### Worked example: mean nearest-neighbour distance and density of crystals of space group R3m

Using SevenNet 0.13.0 at the SevenNet-0+D3(BJ) level, we computed the mean nearest-neighbour distance and density of 15 crystals of space group R3m. The table collects these results. The mean atomic mass in the table is not a result of the calculations. It follows from the formula alone.

```
crystal      mean nearest-neighbour distance (Å)  mean atomic mass (u)  density (g/cm³)
GaInTeSe                                    2.63                 97.78             5.54
ZnS                                         2.33                 48.72             4.14
Si7SnC8                                     1.90                 25.71             3.89
AlGa4As5                                    2.46                 68.05             4.94
Bi2Sb2Te5Se                                 3.04                137.85             7.26
InSbTeSe2                                   2.82                104.42             6.35
Cd2SeS                                      2.57                 83.96             5.17
ZnSe                                        2.45                 72.18             5.27
MgCdTe2                                     2.78                 97.98             4.81
ZnTe                                        2.64                 96.49             5.68
MgSnN2                                      2.05                 42.76             5.03
ScAlN2                                      1.94                 24.99             3.40
InSe                                        2.66                 96.90             5.41
MgHgTe2                                     2.79                120.02             5.86
ZnO                                         1.99                 40.69             5.56
```

- Of the crystals in the table, Bi2Sb2Te5Se has the largest mean nearest-neighbour distance, 3.04 Å, and Si7SnC8 has the smallest, 1.90 Å.
- Compare the mean atomic mass with the mean nearest-neighbour distance: where one is higher, the other is usually larger too.
- The tendency does not hold for GaInTeSe and ZnTe. The mean atomic mass of GaInTeSe is higher, 97.78 u against 96.49 u, but its mean nearest-neighbour distance, 2.63 Å, is smaller than that of ZnTe, 2.64 Å.

These results do not establish that each crystal can be made. Some of the structures here exist only on paper.